# Data set of formation energy, volume per atom and band gap for crystals of space group Pnma

Here you will find calculated values of the formation energy, volume per atom and band gap for 19 crystals of space group Pnma. The calculations were done with PBE in VASP 6.6.1.

<table>
<tr><th>crystal</th><th>formation energy (eV/atom)</th><th>volume per atom (Å³)</th><th>band gap (eV)</th></tr>
<tr><td>NiS2</td><td>-0.210</td><td>15.54</td><td>0.0</td></tr>
<tr><td>MnNiGe</td><td>-0.243</td><td>13.02</td><td>0.0</td></tr>
<tr><td>YCu</td><td>-0.267</td><td>21.78</td><td>0.0</td></tr>
<tr><td>CoAs</td><td>-0.294</td><td>13.48</td><td>0.0</td></tr>
<tr><td>Ba2Ge</td><td>-0.489</td><td>39.99</td><td>0.0</td></tr>
<tr><td>NbIrGe</td><td>-0.529</td><td>15.86</td><td>0.0</td></tr>
<tr><td>Ba2Pb</td><td>-0.544</td><td>46.37</td><td>0.0</td></tr>
<tr><td>CdSbS2Cl</td><td>-0.583</td><td>24.56</td><td>1.6</td></tr>
<tr><td>VCoSi</td><td>-0.602</td><td>12.04</td><td>0.0</td></tr>
<tr><td>CdCoO3</td><td>-0.835</td><td>10.36</td><td>0.0</td></tr>
<tr><td>VS</td><td>-0.903</td><td>13.57</td><td>0.0</td></tr>
<tr><td>Na2Te</td><td>-0.908</td><td>29.87</td><td>1.6</td></tr>
<tr><td>KNaTe</td><td>-1.009</td><td>34.80</td><td>1.9</td></tr>
<tr><td>Na2S</td><td>-1.034</td><td>21.64</td><td>2.2</td></tr>
<tr><td>LaTeBr</td><td>-1.818</td><td>30.77</td><td>0.7</td></tr>
<tr><td>LiNbO3</td><td>-2.532</td><td>10.72</td><td>2.2</td></tr>
<tr><td>YCrO3</td><td>-2.824</td><td>11.16</td><td>1.2</td></tr>
<tr><td>LaYO3</td><td>-3.507</td><td>15.47</td><td>4.4</td></tr>
<tr><td>LaScO3</td><td>-3.545</td><td>13.57</td><td>3.9</td></tr>
</table>

Of all crystals in the table, Ba2Pb has the largest volume per atom (46.37 Å³) and CdCoO3 the smallest (10.36 Å³). In this table, the formation energy and the volume per atom show no clear relation to each other. VS and Na2Te have nearly the same formation energy (-0.903 eV/atom and -0.908 eV/atom), but clearly different values of the volume per atom: 13.57 Å³ and 29.87 Å³. For the 3 crystals in the table that contain tellurium, the volume per atom averages 31.81 Å³, while the remaining crystals average 18.70 Å³.